**Calculated mean nearest-neighbour distance and density of crystals that contain boron**

Here we look at 11 crystals that contain boron. Their mean nearest-neighbour distance and density were calculated in SIESTA with LDA, and the table below shows the results. Unlike the other columns, the mean atomic mass was not calculated but simply follows from the formula of each crystal.

```
crystal   structure  mean nearest-neighbour distance (Å)  density (g/cm³)  mean atomic mass (u)
GaBAsP          R3m                                2.089             4.64                    47
B3AsN2         C2/m                                1.568             3.89                    23
Ta6WB7         C2/m                                2.244            13.93                    96
BSbAsN          R3m                                2.156             5.52                    55
ScBN2           R32                                1.602             3.19                    21
Al3B5As8         Pm                                2.069             4.62                    46
NbRuB         P-62m                                2.334             9.54                    68
B5Sb3N8        Pmm2                                1.570             4.39                    33
AlBSbAs          Cm                                2.250             4.75                    59
BSbP2         P-4m2                                2.190             4.56                    49
ZrB2         P6/mmm                                2.046             6.31                    38
```

As for the mean nearest-neighbour distance, the two ends of the range are marked by NbRuB with 2.334 Å and by B3AsN2 with 1.568 Å. As a rule, though not without exceptions, the crystals whose mean nearest-neighbour distance is larger are also those whose mean atomic mass is higher. You can see an exception in ScBN2 and B3AsN2: ScBN2 has the larger mean nearest-neighbour distance of the two, 1.602 Å compared with 1.568 Å, and still its mean atomic mass (21 u) is lower than that of B3AsN2 (23 u). Although the mean nearest-neighbour distance of Ta6WB7 (2.244 Å) is close to that of AlBSbAs (2.250 Å), the mean atomic mass is 96 u for Ta6WB7 and 59 u for AlBSbAs.

The densities from LDA are usually slightly too high, since the volumes it gives are slightly smaller than measured.